**Table of volume per atom and maximum zone-centre phonon frequency without LO shift for crystals of space group I4/mmm**

For 13 crystals of space group I4/mmm, the volume per atom and maximum zone-centre phonon frequency without LO shift were calculated with MACE-MPA-0 in MACE and collected in the table below.

\begin{tabular}{lrr}
\hline
crystal & volume per atom (Å³) & max. phonon at Γ, no LO shift (cm⁻¹) \\
\hline
TiMoGe & 15.858 & 243.7 \\
Ga2BC2 & 11.239 & 1403.4 \\
Co2Pd3Si10 & 14.948 & 352.6 \\
Lu2CuO4 & 11.895 & 630.9 \\
Sn5Te4 & 33.938 & 112.3 \\
Al4Ga & 16.727 & 263.8 \\
Sr5Se4O & 28.981 & 356.1 \\
Co2Ir2Ru & 13.146 & 217.8 \\
GdC2 & 14.562 & 1644.6 \\
Y4Sb2O & 24.357 & 411.4 \\
BaMg4 & 32.059 & 214.4 \\
Sc2BC2 & 11.673 & 1326.1 \\
Ba2Sc2CuO6 & 15.265 & 706.0 \\
\hline
\end{tabular}

Sn5Te4 showed the largest volume per atom in the table (33.938 Å³), while the smallest volume per atom, 11.239 Å³, was found for Ga2BC2. Crystals with a larger volume per atom tended to have a lower maximum zone-centre phonon frequency without LO shift. Compared with Co2Ir2Ru, Y4Sb2O had a larger volume per atom, 24.357 Å³ against 13.146 Å³, but a higher maximum zone-centre phonon frequency without LO shift, 411.4 cm⁻¹ against 217.8 cm⁻¹, contrary to the tendency. With a volume per atom of 11.895 Å³, Lu2CuO4 was close to Sc2BC2 (11.673 Å³), but its maximum zone-centre phonon frequency without LO shift of 630.9 cm⁻¹ differed clearly from the 1326.1 cm⁻¹ of Sc2BC2. The 3 crystals that contain carbon had a mean volume per atom of 12.491 Å³, the others a mean of 20.717 Å³.